This table gives 11 point defects in crystals that contain nitrogen with their change in volume per atom, distance to the site's neighbours and density of states near the Fermi level, calculated in the unnamed plane-wave code with PBEsol.

```
crystal     crystal structure                                                              defect  change in volume (%)  mean distance to neighbours (Å)  DOS within 0.4 eV of the Fermi level (states/eV per atom)
W2MoN3                  P-6m2  Se-doped, +2% biaxial strain in the (0001) plane, cell of 24 atoms                 2.846                           2.4042                                                      0.509
TaMoN2                    P-6                                                            16.7% Nb                -0.016                           2.1523                                                      0.494
WN                    WC type                                                             12.5% F                 3.596                           2.3539                                                      0.423
ZrMoN2                  P-6m2                                                             12.5% W                 0.007                           2.1015                                                      0.405
Ti3CN2                   Immm                                          Hf-doped, cell of 30 atoms                 1.787                           2.1774                                                      0.340
Hf2CN                   P-3m1                                          Zr-doped, cell of 36 atoms                 0.192                           2.2982                                                      0.297
TaMoN                  P4/nmm                                                            6.25% As                 2.593                           2.4066                                                      0.288
Zr3HfCN3                 Pmmm                                           W-doped, cell of 32 atoms                -1.025                           2.2684                                                      0.282
Hf4InN3              P6_3/mmc                                           O-doped, cell of 48 atoms                 0.073                           2.2802                                                      0.280
Ta3Nb5N8                   Pm                                                              20% Pb                 5.871                           2.4344                                                      0.265
GaIn3As2N2              P-4m2                                                            12.5% Sn                 1.813                           2.5840                                                      0.245
```

The change in volume per atom of Ta3Nb5N8 with 20% Pb, 5.871 %, is the largest in the table. That of W-doped Zr3HfCN3, -1.025 %, is the smallest. Crystals with a larger change in volume per atom mostly have a larger distance to the site's neighbours, with some exceptions. One exception: the change in volume per atom of WN with 12.5% F is larger than that of GaIn3As2N2 with 12.5% Sn, 3.596 % against 1.813 %, yet its distance to the site's neighbours, 2.3539 Å, is smaller than 2.5840 Å. ZrMoN2 with 12.5% W and W-doped Zr3HfCN3 give another counterexample. The change in volume per atom of ZrMoN2 with 12.5% W, 0.007 %, is larger than the -1.025 % of W-doped Zr3HfCN3, while the distance to the site's neighbours of ZrMoN2 with 12.5% W, 2.1015 Å, is smaller than the 2.2684 Å of W-doped Zr3HfCN3. The 3 crystals that contain hafnium have a mean change in volume per atom of -0.253 %, the rest 2.312 %.